# Lattice parameter a, Fermi velocity and longitudinal speed of sound of crystals with the Heusler structure that contain silicon

In the following table, 9 crystals with the Heusler structure that contain silicon are compared by their lattice parameter a, Fermi velocity and longitudinal speed of sound. These values come from calculations with PBEsol in VASP 6.6.1.

| crystal | a (Å) | mean Fermi velocity (×10⁵ m/s) | longitudinal speed of sound (km/s) |
|---|---|---|---|
| LiNi2Si | 5.4809 | 5.241 | 6.47 |
| FeCo2Si | 5.5447 | 2.533 | 6.62 |
| MnCo2Si | 5.5598 | 5.189 | 7.23 |
| LiCu2Si | 5.6871 | 10.698 | 5.85 |
| Mn2ReSi | 5.7036 | 2.776 | 6.32 |
| Mn2MoSi | 5.7233 | 2.306 | 7.41 |
| LiPd2Si | 5.8755 | 7.609 | 5.23 |
| RuWSi2 | 5.9473 | 4.741 | 5.69 |
| LiAg2Si | 6.1719 | 11.143 | 4.53 |

As a rough trend, the Fermi velocity is lower for crystals whose longitudinal speed of sound is higher. An exception is LiNi2Si: its longitudinal speed of sound is higher than that of RuWSi2 (6.47 km/s against 5.69 km/s), yet its Fermi velocity is higher (5.241 ×10⁵ m/s against 4.741 ×10⁵ m/s). The highest longitudinal speed of sound is found for Mn2MoSi and the lowest for LiAg2Si, with values of 7.41 km/s and 4.53 km/s. Taking only the 3 crystals that contain manganese, the mean longitudinal speed of sound comes out as 6.99 km/s, compared with 5.73 km/s for the remaining ones.